## Crystals that contain oxygen and their calculated band gaps

The following table gives calculated values of band gaps for 9 crystals that contain oxygen. The calculations were carried out in VASP 6.6.1 at the r2SCAN level. The geometries entering the calculations had been obtained earlier by relaxation with LDA. The mean atomic mass listed for each crystal follows from its formula alone and does not come from the calculations.

\begin{tabular}{lrrr}
\hline
crystal & structure & band gap (eV) & mean atomic mass (u) \\
\hline
HfO2 & rutile & 4.621 & 70 \\
Cd4TeO7 & F-43m & 0.000 & 57 \\
IrRu3O8 & P2/m & 0.000 & 52 \\
WSeO6 & P4mm & 0.222 & 45 \\
NaLaZr2O6 & Cm & 3.967 & 44 \\
MgZn2CdO4 & Pm & 1.203 & 41 \\
MnSnO4 & Cmmm & 0.780 & 40 \\
VO2 & rutile & 0.000 & 28 \\
Sc2Si2O7 & C2/m & 5.144 & 23 \\
\hline
\end{tabular}

Across this table, the mean atomic mass and the band gap show no clear relation to each other.